I ran PBEsol calculations in GPAW for 12 crystals of space group Cm, and the table collects the resulting minimum direct gaps. The structures themselves come from an earlier relaxation with PBE. Unlike the other values, the mean atomic mass comes straight from the chemical formula.

```
crystal       minimum direct gap (eV)  mean atomic mass (u)
Sc3GaO6                         3.636                    30
TaBi2PO8                        3.054                    63
ScAlO3                          3.032                    24
ScGaO3                          2.718                    33
ScInO3                          2.278                    42
ScInN2                          1.410                    47
Al3SbAsP                        0.803                    51
Ga4B3P7                         0.721                    38
LuScTa2Se8                      0.692                   101
Al3Ga2Sb5                       0.560                    83
AlIn2As2P                       0.398                    73
Ba4Zn2Bi2AsP                    0.317                   120
```

Of all the crystals in the table, Sc3GaO6 has the largest minimum direct gap, 3.636 eV. The smallest minimum direct gap, 0.317 eV, belongs to Ba4Zn2Bi2AsP. Crystals with a larger minimum direct gap mostly turn out to have a lower mean atomic mass. The tendency does not hold for TaBi2PO8 compared with Ga4B3P7. Although the minimum direct gap of TaBi2PO8 is larger (3.054 eV against 0.721 eV), its mean atomic mass, 63 u, is higher than the 38 u of Ga4B3P7. I found another exception in LuScTa2Se8 and AlIn2As2P. Although LuScTa2Se8 has the larger minimum direct gap of the two, 0.692 eV versus 0.398 eV, its mean atomic mass is higher: 101 u against 73 u for AlIn2As2P. For TaBi2PO8 and ScAlO3, the minimum direct gaps of 3.054 eV and 3.032 eV are practically the same, while the mean atomic masses of 63 u and 24 u differ clearly. The 5 crystals that contain oxygen average 2.944 eV in minimum direct gap. The remaining ones average 0.700 eV.